Here we look at 13 nitrogen-doped crystals. The table shows their substitution energy and density of states near the Fermi level. We calculated these values with PBEsol, using VASP 6.6.1.

```
crystal,crystal structure,defect,substitution energy (eV),DOS within 0.4 eV of the Fermi level (states/eV per atom)
OsO2,P4_2/mnm,"N-doped, cell of 24 atoms",1.9,0.573
IrO2,Pa-3,"N-doped, cell of 24 atoms",1.7,0.548
CuO,P4_2/mmc,"N-doped, cell of 32 atoms",2.5,0.538
Ti8C5,R-3m,"N-doped, cell of 26 atoms",-2.4,0.475
NbO,Pm-3m,"N-doped, cell of 24 atoms",1.8,0.353
Zr5Al2C3,R-3m,"N-doped, cell of 30 atoms",-2.2,0.332
TiTaC2,R-3m,"N-doped, cell of 28 atoms",-1.6,0.299
NbB,Cmcm,"N-doped, cell of 28 atoms",1.6,0.292
Hf3Ta3BC5,Cm,"N-doped, cell of 36 atoms",-1.5,0.269
HfB2,P6/mmm,"N-doped, +1.6% biaxial strain in the (0001) plane, cell of 24 atoms",3.3,0.200
SiSn,Cm,"N-doped, cell of 32 atoms",-0.1,0.185
Ba2TiTaO6,P4/mmm,"N-doped, cell of 30 atoms",3.1,0.180
Li4RhH4,I4/m,"N-doped, cell of 36 atoms",0.0,0.135
```

Sorting the crystals by substitution energy does not sort them by density of states near the Fermi level. No clear link between the two appears here. The table contains 5 crystals that contain oxygen. For these, the mean density of states near the Fermi level comes to 0.438 states/eV per atom. For all others it comes to 0.273 states/eV per atom. Each defect is neutral. Any atom that is added or removed is exchanged with its pure element.